Calculated elastic constant C13 and bulk modulus across crystals of space group R3m

Covered here: 9 crystals of space group R3m, each with its elastic constant C13 and bulk modulus as calculated by PBEsol in VASP.

```
crystal      C13 (GPa)  bulk modulus (GPa)
TiMoN           173.87              243.74
LuScNi2Sb2       67.30              110.56
InAsO3           47.88               83.00
Mg4HgS5          42.02               58.47
Zn3Cd2Te2S3      37.47               56.08
Al4GaSb5         28.65               53.47
LiCoSeO          18.13               53.06
Zn5Te4Se         31.04               52.71
HgZnTe2          29.61               45.02
```

Among all entries, TiMoN shows the highest bulk modulus (243.74 GPa) and HgZnTe2 the lowest (45.02 GPa). As a rule, though not always, the entries with a higher elastic constant C13 also show a higher bulk modulus. Consider Zn5Te4Se and Al4GaSb5. Although the elastic constant C13 of Zn5Te4Se is higher (31.04 GPa against 28.65 GPa), its bulk modulus is lower: 52.71 GPa against 53.47 GPa.